For 13 crystals of two elements, the minimum direct gaps given below were obtained from PBEsol calculations performed with GPAW. All structures used here were relaxed beforehand with r2SCAN. The values of the mean atomic mass derive from the formula of each crystal, not from the calculations.

```
crystal,minimum direct gap (eV),mean atomic mass (u)
CoSb3 (Im-3),0.209,106.05
Ge3P4 (P-43m),0.279,48.83
WO3 (P4/nmm),0.522,57.96
InP (wurtzite),0.570,72.90
Cu2O (Fd-3m),1.061,47.70
AgI (zinc blende),1.202,117.39
GeO2 (rutile),1.439,34.88
WO3 (ReO3 type),1.569,57.96
TiO2 (Pbca),2.141,26.62
MgC2 (rutile),3.089,16.11
SiS2 (I-42d),3.283,30.74
AlN (wurtzite),4.132,20.49
ZrO2 (P3_121),4.614,41.07
```

- The minimum direct gap ranges from 0.209 eV for CoSb3 to 4.614 eV for ZrO2.
- As a rule, though not without exceptions, crystals whose mean atomic mass is higher have a smaller minimum direct gap.
- One departure from the trend involves AgI and Ge3P4: AgI has the higher mean atomic mass of the two (117.39 u versus 48.83 u) but the larger minimum direct gap (1.202 eV versus 0.279 eV).
- The trend is also broken by ZrO2 relative to TiO2: despite a higher mean atomic mass (41.07 u versus 26.62 u), ZrO2 shows a minimum direct gap of 4.614 eV, which is larger than the 2.141 eV of TiO2.